This table gives the bulk modulus and volume per atom of 7 crystals with the Heusler structure. Every value was computed with PBEsol using VASP 6.6.1.

```
crystal  bulk modulus (GPa)  volume per atom (Å³)
MnNi2Si              204.20                 11.10
ZnPd2Bi              126.43                 17.19
Mg2CdCu               63.19                 17.64
Mg2CdAu               72.09                 18.51
Mg2CdAg               61.96                 18.92
Lu2MgGa               62.15                 21.86
Cs2HgTe               13.82                 42.62
```

At 204.20 GPa, the bulk modulus of MnNi2Si is the highest listed. Cs2HgTe sits at the other end with 13.82 GPa. Across the table, bulk modulus mostly falls as volume per atom increases, so a larger volume per atom tends to mean a lower bulk modulus. Mg2CdAu and Mg2CdCu run against this tendency: Mg2CdAu has the larger volume per atom of the two (18.51 Å³ against 17.64 Å³), yet its bulk modulus is higher (72.09 GPa against 63.19 GPa). For Mg2CdCu 63.19 GPa, Mg2CdAg 61.96 GPa, Mg2CdAu 72.09 GPa, where one element moves down its group, the bulk modulus does not move consistently one way.